Crystals of space group R-3c: lattice parameter c, volume per atom and c-axis lattice thermal conductivity at 300 K

The data set covers 10 crystals of space group R-3c. For each of them it gives the lattice parameter c, volume per atom and c-axis lattice thermal conductivity at 300 K, calculated with PET-MAD-S 1.6 using UPET.

| crystal | c (Å) | volume per atom (Å³) | c-axis lattice thermal conductivity at 300 K (W/(m K)) |
|---|---|---|---|
| AlBO3 | 13.77 | 7.931 | 39.69 |
| Al2O3 | 12.99 | 8.514 | 36.50 |
| ScBO3 | 15.33 | 10.022 | 16.50 |
| InBO3 | 15.51 | 10.489 | 16.48 |
| LaAlO3 | 13.08 | 10.800 | 11.62 |
| MgSiO3 | 14.61 | 10.475 | 8.56 |
| ScBS3 | 18.76 | 19.287 | 5.65 |
| ScBSe3 | 19.60 | 22.485 | 5.19 |
| CdCO3 | 16.33 | 11.491 | 4.10 |
| CaCO3 | 17.06 | 12.297 | 3.56 |

Of all entries, AlBO3 has the highest c-axis lattice thermal conductivity at 300 K (39.69 W/(m K)) and CaCO3 the lowest (3.56 W/(m K)). Sorting by volume per atom brings out a trend: the c-axis lattice thermal conductivity at 300 K is mostly lower where the volume per atom is larger, even if not in every case. Not every pair follows this. ScBS3 has a larger volume per atom than CdCO3, 19.287 Å³ against 11.491 Å³, yet its c-axis lattice thermal conductivity at 300 K is higher: 5.65 W/(m K) against 4.10 W/(m K). ScBSe3 and CaCO3 form a further exception. The volume per atom of ScBSe3, 22.485 Å³, is larger than the 12.297 Å³ of CaCO3, whereas the c-axis lattice thermal conductivity at 300 K of ScBSe3, 5.19 W/(m K), is higher than the 3.56 W/(m K) of CaCO3. Averaged over the 3 crystals that contain aluminium, the c-axis lattice thermal conductivity at 300 K is 29.27 W/(m K), against 8.58 W/(m K) for the rest.